### Table of surface energy and work function for films that contain titanium

The table lists 15 films that contain titanium together with their surface energy and work function. All values were calculated with PBEsol in ABINIT.

```
crystal            crystal structure    film  surface energy (J/m²)  work function (eV)
MgTiAu2Ge2(11-20)                R3m   8.6 Å                   1.37               4.493
TiAl2(001)                  I4_1/amd  12.1 Å                   1.76               4.340
TiSi(100)                       Cmmm   5.4 Å                   1.79               3.961
TiAg(110)                     P4/nmm   8.1 Å                   1.83               4.062
TiC(001)                   rock salt   4.3 Å                   2.04               3.950
ZrTiSi2(100)                  Pmn2_1   3.7 Å                   2.13               4.086
TiSi2(100)                      Fddd   3.6 Å                   2.20               3.950
Ti2AlMo(110)                 Heusler  11.1 Å                   2.27               4.478
Ti2SiC(100)                     Imm2   7.3 Å                   2.31               4.146
TiWSi2(100)                     Imm2   6.2 Å                   2.35               3.917
TiPtSi(010)                     Pnma   7.6 Å                   2.55               4.737
TiAlRu2(110)                 Heusler   6.4 Å                   2.59               4.707
TiRu2(001)                  I4_1/amd   5.9 Å                   2.61               4.808
TiNbMo2(010)                    Imm2   6.6 Å                   2.75               4.606
Ti2C(11-20)                     R-3m   6.1 Å                   3.19               3.173
```

Sorting by the surface energy does not put the work function in any clear order. The two quantities appear unrelated here. The highest surface energy in the table belongs to Ti2C(11-20), at 3.19 J/m². The lowest belongs to MgTiAu2Ge2(11-20), at 1.37 J/m².